Table of effective electron mass and minimum direct gap, crystals that contain selenium

Set: 9 crystals that contain selenium. Quantities: effective electron mass and minimum direct gap. Source: LDA calculations in SIESTA 5.4.2. Before these calculations, the geometries were relaxed with PBE.

| crystal | structure | electron mass (mₑ) | minimum direct gap (eV) |
|---|---|---|---|
| Y2CdSe4 | spinel | 0.1 | 0.47 |
| BaPt2Se3 | P4_12_12 | 1.0 | 0.69 |
| Zn3Cd2SeS4 | R3m | 0.1 | 1.18 |
| NaGaSe2 | I4/mcm | 0.3 | 1.59 |
| Al2CdSe4 | spinel | 0.1 | 1.20 |
| ZnPbSeS | R3m | 0.5 | 1.47 |
| Rb4SeS4 | P-43m | 2.1 | 1.40 |
| NaLiSe | half-Heusler | 0.2 | 2.39 |
| Mg5SeS4 | R3m | 0.2 | 2.61 |

Split the table by whether the crystals contain cadmium. The 3 that do have a mean effective electron mass of 0.1 mₑ. The others have 0.7 mₑ. The effective electron mass gives no useful guide to the minimum direct gap for these crystals.